The density and volume per atom given here for 15 crystals of three elements came from PBE calculations run in VASP.

| crystal | structure | density (g/cm³) | volume per atom (Å³) |
|---|---|---|---|
| ScAl7N8 | Fmm2 | 3.5 | 10.40 |
| OsWP3 | P4mm | 9.3 | 16.65 |
| GeSnTe3 | R3c | 5.8 | 32.78 |
| WTe3Cl2 | P-6m2 | 5.9 | 29.93 |
| Zn4BeO | P3m1 | 5.6 | 14.10 |
| BaCaF4 | P4/mmm | 4.1 | 17.21 |
| Rb2ZrH4 | P4mm | 3.8 | 16.71 |
| Ta2Si4B | P4/mmm | 6.9 | 16.68 |
| Sr2NbH4 | I4/mmm | 3.6 | 17.71 |
| Ge2Sb3Se | P-4m2 | 6.5 | 25.11 |
| Ge3BiN | Pm-3m | 7.6 | 19.38 |
| Mg6CuSi | Amm2 | 2.5 | 19.42 |
| V3AlN4 | P4/mmm | 5.6 | 8.72 |
| CdGeS3 | cubic perovskite | 4.4 | 21.28 |
| KSiH | P4/nmm | 1.7 | 21.82 |

In this set, the volume per atom did not follow the density in any clear way. Densities were computed from two quantities: the mean atomic mass in u and the volume per atom in Å³. Dividing the first by the second and multiplying by 1.6605 gave the density in g/cm³. Averaged over the 3 crystals that contain nitrogen, the volume per atom was 12.83 Å³. For the remaining crystals the mean was 20.78 Å³.